## Table of formation energy, mean nearest-neighbour distance and minimum direct gap: crystals that contain tantalum

For this sheet I ran PBE calculations in VASP 6.6.1 on 9 crystals that contain tantalum. The table gives the resulting formation energy, mean nearest-neighbour distance and minimum direct gap.

| crystal | formation energy (eV/atom) | mean nearest-neighbour distance (Å) | minimum direct gap (eV) |
|---|---|---|---|
| TaBO4 (I4_1/amd) | -2.69 | 1.5780 | 3.49 |
| LaTaO4 (R-3m) | -3.06 | 2.1433 | 3.00 |
| Li2TaPO6 (P4/m) | -2.16 | 1.8868 | 2.69 |
| ScTaN2F2 (P-4m2) | -2.13 | 2.0269 | 2.66 |
| K2TaNbO6 (R3m) | -2.62 | 2.0993 | 2.28 |
| TaSn2BiO6 (Pmm2) | -1.67 | 2.0744 | 1.94 |
| Ba2TaAsS6 (R-3) | -1.15 | 2.6029 | 0.95 |
| TaTlS3 (Pnma) | -0.79 | 2.5179 | 0.65 |
| Li5TaSe5 (C2/m) | -1.00 | 2.5703 | 0.57 |

I find the largest mean nearest-neighbour distance for Ba2TaAsS6 (2.6029 Å) and the smallest for TaBO4 (1.5780 Å). Crystals with a larger mean nearest-neighbour distance mostly have a smaller minimum direct gap. I note an exception in LaTaO4 and ScTaN2F2: LaTaO4 has the larger mean nearest-neighbour distance (2.1433 Å, against 2.0269 Å for ScTaN2F2), while its minimum direct gap of 3.00 eV is larger than the 2.66 eV of ScTaN2F2.